We calculated the volume per atom, density and Fermi velocity of 6 crystals of two elements with revPBE in GPAW, and the table summarizes the results.

| crystal | volume per atom (Å³) | density (g/cm³) | mean Fermi velocity (×10⁵ m/s) |
|---|---|---|---|
| TaGe (P6_3/mmc) | 22.60 | 9.317 | 4.0 |
| AlRu (WC type) | 14.32 | 7.424 | 5.9 |
| YTe (NiAs type) | 30.08 | 5.976 | 3.9 |
| ZrH (P4_2/mmc) | 13.24 | 5.783 | 3.1 |
| Al2Mo (I4/mmm) | 15.66 | 5.298 | 3.0 |
| Ti2Ni (antifluorite) | 16.95 | 5.043 | 1.8 |

The Fermi velocity is highest for AlRu (5.9 ×10⁵ m/s) and lowest for Ti2Ni (1.8 ×10⁵ m/s). Crystals with a higher Fermi velocity mostly have a higher density as well, though this is a tendency and not a strict rule. AlRu and TaGe go against this trend. AlRu has the higher Fermi velocity of the two (5.9 ×10⁵ m/s against 4.0 ×10⁵ m/s), yet its density (7.424 g/cm³) is lower than that of TaGe (9.317 g/cm³). The volumes here come from revPBE, which usually gives them slightly larger than measured. The densities are therefore slightly too low.